Below are the elastic constant C33, shear modulus and transverse speed of sound of 16 crystals of two elements. They were calculated with MACE-MPA-0. The program was MACE 0.3.16.

| crystal | structure | C33 (GPa) | shear modulus (GPa) | transverse speed of sound (km/s) |
|---|---|---|---|---|
| GeSe | R3m | 23.35 | 14.9 | 1.7 |
| TiAg3 | P4/mmm | 120.05 | 25.5 | 1.7 |
| BaGe5 | P6/mmm | 78.77 | 20.7 | 1.9 |
| PdS | P4_2/mmc | 226.39 | 22.3 | 1.9 |
| Gd2O3 | P-3m1 | 165.96 | 34.4 | 2.0 |
| Ga6O | R-3m | 58.93 | 21.1 | 2.1 |
| Pt3Ru2 | R-3m | 436.80 | 102.3 | 2.4 |
| Cu3Rh | R-3m | 261.77 | 62.6 | 2.6 |
| KC | I4_1/acd | 54.98 | 13.3 | 2.9 |
| Mn2N | P-31m | 202.59 | 81.6 | 3.4 |
| ScFe5 | P6/mmm | 255.08 | 79.6 | 3.5 |
| Al2Ru | I4/mmm | 322.09 | 113.5 | 4.3 |
| AlP | wurtzite | 180.55 | 43.0 | 4.3 |
| Sc2N | I4_1/amd | 177.89 | 78.6 | 4.7 |
| Si2C | I-4m2 | 233.38 | 72.1 | 5.0 |
| MgB2 | P6/mmm | 326.95 | 113.1 | 6.5 |

Among these crystals, the elastic constant C33 is highest for Pt3Ru2 (436.80 GPa). It is lowest for GeSe (23.35 GPa). Where the elastic constant C33 is higher, the shear modulus is usually higher too. Cu3Rh and Mn2N go against this tendency. The elastic constant C33 of Cu3Rh is higher, at 261.77 GPa against 202.59 GPa. Yet its shear modulus is lower, at 62.6 GPa against 81.6 GPa.